This memo collects calculated volume per atom, effective electron mass, band gap and density for 19 crystals that contain magnesium. The calculations were run with PBE in VASP 6.6.1.

| crystal | structure | volume per atom (Å³) | electron mass (mₑ) | band gap (eV) | density (g/cm³) |
|---|---|---|---|---|---|
| MgZnCdHgTe4 | I-4 | 34.2 | 0.07 | 0.67 | 5.5 |
| Mg2Zn3Se5 | R3m | 24.9 | 0.12 | 1.46 | 4.3 |
| RbKMg4As2S2 | C222 | 30.5 | 0.16 | 0.96 | 2.4 |
| MgZn5O6 | Cm | 12.4 | 0.18 | 1.07 | 5.0 |
| MgZn4S5 | I-4m2 | 20.7 | 0.19 | 2.21 | 3.6 |
| Mg5Te3Se2 | R3m | 31.3 | 0.19 | 1.75 | 3.5 |
| Mg2Pb3Se5 | I4/mmm | 26.9 | 0.21 | 0.72 | 6.6 |
| Mg5Se2S3 | R3m | 24.5 | 0.23 | 2.68 | 2.5 |
| MgCdGe2O6 | R3 | 10.9 | 0.25 | 2.28 | 5.7 |
| Mg4Te2SeS | I4/mmm | 23.2 | 0.26 | 0.95 | 4.1 |
| Mg2HfTiO6 | Fm-3m | 12.4 | 0.27 | 1.12 | 5.0 |
| Mg5CdO6 | P2/m | 10.3 | 0.31 | 2.70 | 4.4 |
| Mg9ZnCd2O12 | C2/m | 10.3 | 0.33 | 2.45 | 4.7 |
| Mg4ZnO5 | R-3m | 9.7 | 0.35 | 3.23 | 4.2 |
| Mg4Zr2SiSnN8 | P1 | 13.4 | 0.43 | 2.34 | 4.2 |
| MgSc2N2F2 | F-43m | 13.5 | 0.47 | 2.16 | 3.2 |
| SrMgF4 | Pmn2_1 | 13.0 | 0.52 | 6.05 | 4.0 |
| CaMgF4 | Cmc2_1 | 12.9 | 0.60 | 6.66 | 3.0 |
| Mg2Hf3O8 | P6_3mc | 12.6 | 1.55 | 4.47 | 7.2 |

The band gap and the effective electron mass mostly move in the same direction. A crystal with a larger band gap usually also has a larger effective electron mass. Compare Mg2Zn3Se5 and Mg2Pb3Se5: the band gap is larger for Mg2Zn3Se5 (1.46 eV as opposed to 0.72 eV), yet the effective electron mass of Mg2Zn3Se5 is smaller, at 0.12 mₑ against 0.21 mₑ. The effective electron mass ranges from 0.07 mₑ for MgZnCdHgTe4 to 1.55 mₑ for Mg2Hf3O8.